The following table covers 16 crystals that contain lead. It shows their calculated minimum direct gap and effective electron mass, obtained with PBEsol in VASP.

| crystal | structure | minimum direct gap (eV) | electron mass (mₑ) |
|---|---|---|---|
| Sr3PbF8 | C2/m | 5.325 | 0.79 |
| Ti2SnPb3O9 | P4mm | 2.081 | 0.77 |
| Mg3PbS4 | R3m | 1.693 | 0.75 |
| Sr3Hf2PbO9 | P-3m1 | 3.386 | 0.46 |
| ZrPb2O4 | I4/mmm | 1.848 | 0.38 |
| CdSnPbCl6 | P312 | 1.679 | 0.37 |
| TiSnPb2O6 | I4/m | 2.269 | 0.34 |
| ZnSnPbCl6 | P312 | 1.509 | 0.33 |
| ZrHf2Pb3O9 | P4mm | 2.603 | 0.32 |
| CaPbS2 | R-3m | 1.608 | 0.26 |
| Cd2PbS3 | P-3m1 | 1.247 | 0.22 |
| GePbSeS | Pmc2_1 | 0.905 | 0.22 |
| HgPb4SeS4 | Cm | 0.828 | 0.21 |
| CdPbSe2 | Cm | 1.022 | 0.20 |
| Cs2Pb2Br3Cl3 | Pmmm | 1.485 | 0.20 |
| SrPb3Se2S2 | R-3m | 0.697 | 0.18 |

The effective electron mass is largest for Sr3PbF8 (0.79 mₑ) and smallest for SrPb3Se2S2 (0.18 mₑ). Compare the columns for minimum direct gap and effective electron mass. Where the minimum direct gap is larger, the effective electron mass is mostly larger too. ZrHf2Pb3O9 and Mg3PbS4 go against this tendency. ZrHf2Pb3O9 has the larger minimum direct gap of the two (2.603 eV and 1.693 eV), but its effective electron mass of 0.32 mₑ is smaller than that of Mg3PbS4, which is 0.75 mₑ. The 4 crystals that contain selenium have a mean effective electron mass of 0.20 mₑ. For the rest, the mean is 0.43 mₑ.